# Calculated elastic constant C11 and volume per atom for a set of crystals that contain indium

Calculations with the unnamed plane-wave code at the r2SCAN level supply the elastic constant C11 and volume per atom of the 10 crystals that contain indium assembled in the table. Mean atomic masses are included for reference and follow from the formulas rather than from any calculation.

\begin{tabular}{lrrrr}
\hline
crystal & structure & mean atomic mass (u) & C11 (GPa) & volume per atom (Å³) \\
\hline
Sc2InN3 & I4/mmm & 41 & 409.71 & 11.82 \\
Ga2In5N7 & R3m & 58 & 247.54 & 14.39 \\
ScIn3C3 & P6\_3/mmc & 61 & 258.10 & 15.46 \\
InAgO2 & R-3m & 64 & 181.81 & 14.75 \\
In3AsN2 & I-4m2 & 75 & 154.70 & 19.21 \\
Y3InN & Pm-3m & 79 & 185.85 & 22.26 \\
LuIn3C3 & P6\_3/mmc & 79 & 267.46 & 15.97 \\
GaIn6As7 & R3 & 92 & 106.63 & 27.59 \\
Ga2In5Sb7 & R3m & 112 & 79.56 & 33.45 \\
GaIn6Sb7 & R3 & 115 & 79.93 & 34.21 \\
\hline
\end{tabular}

At one end of the range of elastic constants C11 stands Sc2InN3 with 409.71 GPa, at the other Ga2In5Sb7 with 79.56 GPa. Taken together, the entries show the volume per atom falling as the elastic constant C11 grows in most cases, so that a higher elastic constant C11 mostly goes with a smaller volume per atom. One departure from the trend concerns LuIn3C3 and Ga2In5N7. Although the elastic constant C11 of LuIn3C3 is higher, at 267.46 GPa compared with 247.54 GPa, its volume per atom is larger, 15.97 Å³ against 14.39 Å³. Averaged over the 4 crystals that contain gallium, the elastic constant C11 is 128.41 GPa, while the other crystals average 242.94 GPa.